We calculated the maximum atomic spin moment and gap between filled and empty levels of 6 point defects in crystals that contain silicon with optB88-vdW, using SIESTA 5.4.2. The results are given in the table. The structures used here had been relaxed with r2SCAN.

```json
[
  {"crystal": "La2Si2O7", "crystal structure": "P2_1/m", "defect": "N-doped, cell of 44 atoms", "max. spin moment of an atom (μB)": 0.860, "gap between filled and empty levels (eV)": 0.6},
  {"crystal": "Cd2SiGeO6", "crystal structure": "R3", "defect": "Cd-on-Ge antisite, cell of 40 atoms", "max. spin moment of an atom (μB)": 0.214, "gap between filled and empty levels (eV)": 0.4},
  {"crystal": "Si3Ge2SnN8", "crystal structure": "Pm", "defect": "Cr-doped, cell of 28 atoms", "max. spin moment of an atom (μB)": 1.776, "gap between filled and empty levels (eV)": 0.7},
  {"crystal": "ZrSiO4", "crystal structure": "I4_1/a", "defect": "In-doped, cell of 60 atoms", "max. spin moment of an atom (μB)": 0.077, "gap between filled and empty levels (eV)": 0.0},
  {"crystal": "Si3N4", "crystal structure": "Fd-3m", "defect": "3.12% C", "max. spin moment of an atom (μB)": 0.427, "gap between filled and empty levels (eV)": 0.0},
  {"crystal": "Si3GeO8", "crystal structure": "C2", "defect": "B-doped, cell of 24 atoms", "max. spin moment of an atom (μB)": 0.263, "gap between filled and empty levels (eV)": 0.2}
]
```

The maximum atomic spin moment tends to be larger in crystals whose gap between filled and empty levels is larger. An exception is the Cd-on-Ge antisite in Cd2SiGeO6. Its gap between filled and empty levels is larger than that of Si3N4 with 3.12% C (0.4 eV against 0.0 eV), but its maximum atomic spin moment is smaller: 0.214 μB against 0.427 μB.